Crystals of four elements: band gap and formation energy

The values in the following table are band gap and formation energy for 8 crystals of four elements, all computed with r2SCAN in GPAW.

| crystal | structure | band gap (eV) | formation energy (eV/atom) |
|---|---|---|---|
| Y4Ti3SnO14 | R-3m | 3.5 | -3.451 |
| SrHf2PbO6 | P4/mmm | 3.7 | -3.162 |
| ZrSnSe2S2 | Cm | 0.3 | -1.027 |
| ZrTi2WSi4 | Pmm2 | 0.0 | -0.357 |
| LuScAl2O6 | P2_1/c | 3.7 | -3.342 |
| HfTa2W2C5 | Imm2 | 0.0 | -0.439 |
| ScTaGe2O6 | Fm-3m | 1.9 | -2.086 |
| Ag3Bi2AsSe6 | P-3m1 | 0.0 | -0.225 |

Broadly, a higher formation energy comes with a smaller band gap in this table, although the pattern is not strict. For SrHf2PbO6 and Y4Ti3SnO14 the order is different: SrHf2PbO6 has the higher formation energy (-3.162 eV/atom versus -3.451 eV/atom), while its band gap (3.7 eV) is larger than that of Y4Ti3SnO14 (3.5 eV).